I used VASP with PBEsol to calculate the electron affinity and ionisation energy of 7 films with (100) faces, and the table lists the results.

| crystal | crystal structure | film | electron affinity (eV) | ionisation energy (eV) |
|---|---|---|---|---|
| AlGa4AsP4(100) | Imm2 | 5.8 Å | 5.09 | 5.331 |
| LiCoPO4(100) | I-4 | 4.8 Å | 4.96 | 5.411 |
| P3N5(100) | Imm2 | 5.2 Å | 4.69 | 5.659 |
| Si2Ge(100) | C2/m | 17.5 Å, H-capped | 3.81 | 4.483 |
| Ga2In3P5(100) | C2 | 9.0 Å | 3.62 | 4.667 |
| YCrO3(100) | Pnma | 11.0 Å | 3.51 | 3.932 |
| BaCu2S2(100) | I4/mmm | 7.7 Å | 3.30 | 3.779 |

A larger electron affinity usually goes together with a higher ionisation energy in this table. The tendency does not hold for AlGa4AsP4(100) and P3N5(100). The electron affinity is 5.09 eV for AlGa4AsP4(100) and 4.69 eV for P3N5(100), so it is larger for AlGa4AsP4(100), whereas the ionisation energy of AlGa4AsP4(100) (5.331 eV) is lower than that of P3N5(100) (5.659 eV). The electron affinity is largest for AlGa4AsP4(100) and smallest for BaCu2S2(100), with values of 5.09 eV and 3.30 eV. The 4 crystals that contain phosphorus have a mean electron affinity of 4.59 eV, and the others one of 3.54 eV.